## Table of bulk modulus and maximum zone-centre phonon frequency without LO shift for crystals that contain molybdenum

Calculations with PET-OMAD-S in UPET gave the bulk modulus and maximum zone-centre phonon frequency without LO shift of 10 crystals that contain molybdenum, which are collected in the table below. The mean atomic mass did not come from the calculations. It was obtained directly from the formula of each crystal.

```
crystal,structure,bulk modulus (GPa),mean atomic mass (u),"max. phonon at Γ, no LO shift (cm⁻¹)"
MoSiO4,Cmmm,276.10,31,863
Re2MoO9,Cmmm,180.66,51,854
TaMoC2,Imm2,302.34,75,612
NbMo3N4,P-3m1,338.04,55,612
NbWMo2Si8,I-4m2,193.97,58,406
AlMo,Cmmm,185.74,61,363
TaMo3,P4/mmm,238.72,117,246
WMo,Cmmm,278.09,140,239
TaW2Mo,Cmm2,254.94,161,227
Ta5Mo,Cmmm,188.98,167,207
```

The highest bulk modulus in the table was that of NbMo3N4 (338.04 GPa), and the lowest was that of Re2MoO9 (180.66 GPa). No clear relation between the bulk modulus and the maximum zone-centre phonon frequency without LO shift was apparent in this table. For MoSiO4 and WMo, the bulk modulus was close (276.10 GPa and 278.09 GPa), whereas the maximum zone-centre phonon frequency without LO shift was not: 863 cm⁻¹ for MoSiO4 and 239 cm⁻¹ for WMo.